**Work function and density of states near the Fermi level of films that contain aluminium**

This table brings together 17 films that contain aluminium and reports their work function and density of states near the Fermi level, which we compute with PBEsol in VASP 6.6.1.

| crystal | crystal structure | film | work function (eV) | DOS within 0.2 eV of the Fermi level (states/eV per atom) |
|---|---|---|---|---|
| Al4RuMo(010) | Cmmm | 4.2 Å | 3.47 | 0.16 |
| Al5CoNi2Rh2(100) | C2/m | 5.9 Å | 4.26 | 0.31 |
| AlCu(110) | P4/mmm | 11.8 Å | 4.56 | 0.34 |
| Al2GaPt3(110) | – | 13 Å, Ga at the surface | 4.80 | 0.38 |
| AlNi(101) | CsCl type | 12.2 Å | 4.85 | 0.44 |
| MgAl(10-10) | R-3m | 5.3 Å | 3.95 | 0.45 |
| YAl2Ge2(11-20) | P-3m1 | 4.2 Å | 3.95 | 0.47 |
| AlCoAg(110) | I4mm | 12.2 Å | 4.69 | 0.67 |
| Zr2AlN(10-10) | P6_3/mmc | 8.4 Å | 3.93 | 0.71 |
| Cr2AlAs(100) | P2_1 | 14.0 Å | 4.29 | 0.80 |
| Al3Cu3Ru4(100) | C2/m | 14.5 Å | 4.08 | 0.80 |
| TiAl2Co2(110) | I4mm | 7.9 Å | 4.58 | 0.86 |
| LuAlNiRe(110) | F-43m | 4.4 Å | 3.13 | 0.94 |
| AlPt3(111) | Cu3Au type | 6.7 Å | 5.28 | 0.95 |
| Th4AlIn(101) | – | 9 Å, In at the surface | 3.43 | 1.17 |
| Th2Al(101) | – | 9 Å, Al at the surface | 3.36 | 1.19 |
| AlCo(11-20) | WC type | 4.1 Å | 4.21 | 1.30 |

The work function varies from crystal to crystal without any evident link to the density of states near the Fermi level. The work function ranges from 3.13 eV for LuAlNiRe(110) to 5.28 eV for AlPt3(111).